# Calculated density of states near the Fermi level and work function of films that contain silver

For 10 films that contain silver, I ran PBE calculations in SIESTA and collected the density of states near the Fermi level and work function in the table below. All geometries come from an earlier relaxation with PBEsol.

```
crystal,crystal structure,film,DOS within 0.2 eV of the Fermi level (states/eV per atom),work function (eV)
CoAgIr(100),Imm2,4.0 Å,1.573,3.8
Ca2GaAg(010),Amm2,6.1 Å,0.777,2.4
TiAg2Au(110),P4/mmm,9.5 Å,0.686,4.2
CaNiAgP2(100),I-4m2,4.0 Å,0.500,3.0
Li2AgF6(100),P4_2/mnm,7.1 Å,0.435,8.7
BaAg2As2(100),I4/mmm,6.7 Å,0.419,3.2
Ag2Pd(100),C2/m,6.9 Å,0.373,4.7
Al3Ag(001),C2/m,9.6 Å,0.359,3.9
Ag3Sn(100),Pmmn,9.6 Å,0.265,4.3
YAgSi(10-10),P-62m,18.0 Å,0.216,2.5
```

CoAgIr(100) has the highest density of states near the Fermi level in the table at 1.573 states/eV per atom, and YAgSi(10-10) the lowest density of states near the Fermi level at 0.216 states/eV per atom. The work function does not follow the density of states near the Fermi level in any clear way across these crystals.